The volume per atom and density of 9 crystals of space group R-3m that contain oxygen follow. They were calculated with MACE 0.3.16, using MACE-MPA-0. The mean atomic mass is not a calculated result. It follows from the formula.

```
crystal,volume per atom (Å³),mean atomic mass (u),density (g/cm³)
Fe5NiO8,11.23,33.28,4.92
Mg3P2O8,10.01,20.22,3.36
NaCoO2,10.01,28.48,4.72
KPd2O3,17.45,49.99,4.76
La4Zr3HfO14,14.57,55.99,6.38
K2Sn2O3,22.98,51.94,3.75
MgO,9.71,20.15,3.45
NaNbO2,11.30,36.97,5.43
Ca3P2O8,11.88,23.86,3.34
```

There is a positive tendency. Where the volume per atom is larger, the mean atomic mass is mostly higher too. An exception: Ca3P2O8 has a larger volume per atom than Fe5NiO8 (11.88 Å³ against 11.23 Å³). Its mean atomic mass is lower all the same (23.86 u against 33.28 u). The largest volume per atom belongs to K2Sn2O3, at 22.98 Å³. The smallest volume per atom belongs to MgO, at 9.71 Å³.